The 10 crystals that contain selenium in this table are compared by density, mean nearest-neighbour distance and formation energy. The calculations used PET-MAD-S 1.6 and were run in UPET. The mean atomic mass follows from the formula of each crystal and therefore does not depend on the calculations.

| crystal | structure | mean atomic mass (u) | density (g/cm³) | mean nearest-neighbour distance (Å) | formation energy (eV/atom) |
|---|---|---|---|---|---|
| Zn3Pb3Te5Se | P3m1 | 128 | 6.02 | 2.785 | -0.455 |
| Cd3HgTe2Se2 | P3m1 | 119 | 6.13 | 2.715 | -0.551 |
| GeSb2Te2Se2 | R3m | 104 | 6.35 | 2.883 | 0.030 |
| LiLu4AlSe8 | F-43m | 98 | 6.31 | 2.549 | -1.827 |
| CdSnSe2 | P-4m2 | 97 | 4.84 | 2.741 | -0.394 |
| KTe2Se6 | R-3m | 85 | 4.11 | 2.722 | -0.064 |
| Cd3SeS2 | I-4m2 | 80 | 5.02 | 2.567 | -0.803 |
| Al2In2Se5S | C2 | 71 | 5.25 | 2.548 | -0.792 |
| Mg4CdSe5 | I-4m2 | 60 | 3.74 | 2.585 | -1.330 |
| Zn5Se2S3 | R3m | 58 | 4.63 | 2.363 | -0.950 |

Crystals with a larger mean nearest-neighbour distance tend to have a higher formation energy. Mg4CdSe5 and Al2In2Se5S run against this tendency. Although the mean nearest-neighbour distance of Mg4CdSe5 is larger, 2.585 Å as against 2.548 Å, its formation energy (-1.330 eV/atom) is lower than that of Al2In2Se5S (-0.792 eV/atom). Of the crystals listed, GeSb2Te2Se2 has the largest mean nearest-neighbour distance, 2.883 Å, and Zn5Se2S3 has the smallest, 2.363 Å. Similar mean nearest-neighbour distances do not imply similar formation energies. LiLu4AlSe8 has a mean nearest-neighbour distance of 2.549 Å and Al2In2Se5S one of 2.548 Å, yet their formation energies are -1.827 eV/atom and -0.792 eV/atom.